This table holds calculated values for 12 crystals of two elements. It gives their maximum atomic spin moments. MGGAC in VASP 6.6.1 was used. The geometries used here were relaxed with another method, PBEsol. Note on the mean atomic mass: it is taken from the formula. It was not calculated.

| crystal | mean atomic mass (u) | max. spin moment of an atom (μB) |
|---|---|---|
| MnFe (CsCl type) | 55.4 | 3.1 |
| MnNi (CsCl type) | 56.8 | 3.9 |
| MnCo (CsCl type) | 56.9 | 3.1 |
| CrNi5 (Cmmm) | 57.6 | 2.5 |
| FeNi2 (CdI2 type) | 57.7 | 2.9 |
| Nb2Co7 (C2/m) | 66.5 | 1.7 |
| YCo2 (cubic Laves) | 68.9 | 1.3 |
| Ni2Pd (CdI2 type) | 74.6 | 0.8 |
| MnRu (CsCl type) | 78.0 | 3.4 |
| Mn3Pt (Cu3Au type) | 90.0 | 3.3 |
| Co3Pt (Cu3Au type) | 93.0 | 2.1 |
| CrPt5 (Cmmm) | 171.2 | 3.1 |

The maximum atomic spin moment ranges from 0.8 μB for Ni2Pd to 3.9 μB for MnNi. The mean atomic mass varies without a clear pattern as the maximum atomic spin moment changes. Mean maximum atomic spin moment of the 5 crystals that contain manganese: 3.4 μB. Mean maximum atomic spin moment of the others: 2.1 μB.